The table lists the elastic constant C12, volume per atom and Drude plasma energy of 17 crystals of two elements, which we calculate with PBE in VASP.

| crystal | structure | C12 (GPa) | volume per atom (Å³) | Drude plasma energy (eV) |
|---|---|---|---|---|
| ZnPt | P4/mmm | 97 | 14.623 | 7.3 |
| ScIn3 | Cu3Au type | 41 | 23.397 | 6.1 |
| ScAs | rock salt | 33 | 20.667 | 2.9 |
| AuSn3 | Cu3Au type | 59 | 25.047 | 7.8 |
| TaN | P-62m | 208 | 11.548 | 3.2 |
| RuO2 | rutile | 240 | 10.648 | 3.5 |
| LiGa2 | fluorite | 32 | 17.893 | 9.1 |
| NiW3 | Cu3Au type | 252 | 14.884 | 6.7 |
| SrSi2 | CdI2 type | 44 | 23.680 | 3.1 |
| MgSc | CsCl type | 42 | 23.277 | 4.3 |
| AlRu | CsCl type | 148 | 13.544 | 7.7 |
| Mg3Al | Cu3Au type | 32 | 20.996 | 8.0 |
| VMn | CsCl type | 119 | 11.846 | 4.7 |
| TiSi | rock salt | 44 | 16.503 | 2.3 |
| TaNb | CsCl type | 148 | 18.202 | 8.9 |
| In2Cd | antifluorite | 29 | 28.663 | 7.3 |
| YTl3 | Cu3Au type | 39 | 27.291 | 6.2 |

NiW3 has the highest elastic constant C12 in the table (252 GPa), and In2Cd has the lowest elastic constant C12 (29 GPa). Sorting by volume per atom, we find that the elastic constant C12 mostly falls as the volume per atom rises.

AuSn3 departs from this tendency. Its volume per atom is larger than that of LiGa2 (25.047 Å³ against 17.893 Å³), but its elastic constant C12 is higher (59 GPa against 32 GPa). SrSi2 and ScAs contradict the tendency too. The volume per atom is 23.680 Å³ for SrSi2 and 20.667 Å³ for ScAs, so SrSi2 has the larger volume per atom, yet the elastic constant C12 of SrSi2, at 44 GPa, is higher than the value of 33 GPa for ScAs. The volume per atom barely separates LiGa2 (17.893 Å³) from TaNb (18.202 Å³), while the elastic constant C12 does: 32 GPa against 148 GPa. Grouping the 3 crystals that contain scandium gives a mean elastic constant C12 of 39 GPa. Outside this group the mean is 106 GPa. The method PBE usually gives volumes slightly larger than measured, and so densities slightly too low.